### Crystals that contain selenium: elastic constant C33, Young's modulus and formation energy

In the unnamed code, with PBEsol, the elastic constant C33, Young's modulus and formation energy were calculated for 16 crystals that contain selenium, and the table reports the results.

| crystal | structure | C33 (GPa) | Young's modulus (GPa) | formation energy (eV/atom) |
|---|---|---|---|---|
| Ga2AgAsSe2 | I-4m2 | 91.2 | 63.34 | -0.36 |
| Nb5Se4 | I4/m | 224.5 | 155.18 | -0.77 |
| Na2Ag2TeSe | P4/nmm | 56.0 | 39.22 | -0.55 |
| Co2SeS | P-6m2 | 256.2 | 96.29 | -0.29 |
| Zn2TeSe | P3m1 | 110.5 | 65.81 | -0.50 |
| In3AgAs2Se2 | P-4m2 | 70.0 | 51.22 | -0.27 |
| Zn3CdTe3Se | P3m1 | 96.9 | 53.72 | -0.41 |
| Cd5Te4Se | I4/mmm | 97.0 | 62.18 | -0.29 |
| Hf2SiGeSe2 | P-4m2 | 177.6 | 202.02 | -1.05 |
| MgAg2SiSe4 | I-42m | 70.0 | 40.70 | -0.47 |
| CdSn4Se5 | I4/m | 131.4 | 66.12 | -0.45 |
| Ti5Se4 | I4/m | 171.2 | 132.22 | -1.15 |
| In2CuBiSe2 | I-4m2 | 58.1 | 40.22 | -0.18 |
| In2AgBiSe2 | I-4m2 | 52.7 | 35.64 | -0.17 |
| Hg6Se5S | R3 | 82.9 | 38.74 | -0.20 |
| ZrSe | NiAs type | 261.9 | 198.62 | -1.41 |

Taken over the whole table, a lower Young's modulus is mostly found together with a higher formation energy. With a formation energy of -0.29 eV/atom, Co2SeS exceeds Na2Ag2TeSe (-0.55 eV/atom) in this respect, yet the Young's modulus of Co2SeS, 96.29 GPa, is higher than that of Na2Ag2TeSe, 39.22 GPa.

Among these crystals, In2AgBiSe2 has the highest formation energy, at -0.17 eV/atom, while ZrSe has the lowest, at -1.41 eV/atom. Of the entries, 3 contain indium, and their mean formation energy is -0.21 eV/atom, compared with -0.61 eV/atom for the remaining crystals.